### Properties of crystals that contain nickel: elastic constant C13 and minimum optical phonon frequency

The table lists the elastic constant C13 and minimum optical phonon frequency of 16 crystals that contain nickel, as calculated with MACE-MPA-0 in MACE.

```
crystal              C13 (GPa)  min. optical phonon at Γ (cm⁻¹)
NiIrSn4 (P4/mmm)            64                               70
Ni2PtSi6 (I4/mmm)          128                               44
Ni2CuSn (P3m1)              87                               42
AlNiCu2 (R3m)               86                               91
Fe2CoNi (P3m1)              92                               68
CrFe2CoNi8 (P4/mmm)        152                              109
ZrNiSi2 (P4/mmm)           130                              -71
NiAgSn (I4/mmm)             60                               64
CoNi6Sn (P4/mmm)           152                               73
Ni4PtSi5 (P4/mmm)          176                              -58
CoNiPtRu (P4mm)            164                               87
MnFe2Ni (P3m1)              48                               80
NiIr2Ru (P3m1)             190                               84
MnFe2NiGe2 (P3m1)           61                               93
NiIr2SiGe2 (P3m1)           66                               42
Ni3IrSi8 (P4/mmm)          147                               71
```

Across the table, the minimum optical phonon frequency shows no clear dependence on the elastic constant C13. Although the elastic constant C13 is almost equal for Ni2PtSi6 (128 GPa) and ZrNiSi2 (130 GPa), the minimum optical phonon frequency differs clearly, at 44 cm⁻¹ against -71 cm⁻¹. CrFe2CoNi8 shows the highest minimum optical phonon frequency of the table and ZrNiSi2 the lowest. In the phonon table, negative frequencies are used to denote imaginary modes. Their presence indicates that the structure is not stable in this form.